I ran PBEsol+D3 calculations in GPAW for 8 crystals of space group R3m, and the table gives the resulting formation energy and lattice parameter a. The mean atomic mass is not a result of the calculations. It follows directly from the formula.

\begin{tabular}{lrrr}
\hline
crystal & mean atomic mass (u) & formation energy (eV/atom) & a (Å) \\
\hline
AlBAsN & 31.68 & -0.6234 & 3.2384 \\
Al2SeS & 41.25 & -0.7813 & 3.6210 \\
AlGaSbAs & 73.35 & -0.2259 & 4.1503 \\
In2SeS & 85.17 & -0.5523 & 3.9065 \\
GaInSe2 & 85.62 & -0.5131 & 3.8541 \\
Ga2TeSe & 86.50 & -0.4153 & 3.9063 \\
GaInTe2 & 109.94 & -0.2875 & 4.1546 \\
BiSbTe2Se & 132.98 & -0.2116 & 4.2285 \\
\hline
\end{tabular}

Of the crystals listed, BiSbTe2Se has the highest formation energy, at −0.2116 eV/atom, while Al2SeS has the lowest, at −0.7813 eV/atom. There is a general tendency for the formation energy to be higher in crystals whose lattice parameter a is larger, with some departures. Compare Al2SeS with AlBAsN. The lattice parameter a is 3.6210 Å for Al2SeS and 3.2384 Å for AlBAsN, so it is larger for Al2SeS, yet the formation energy of Al2SeS, −0.7813 eV/atom, is lower than the −0.6234 eV/atom of AlBAsN.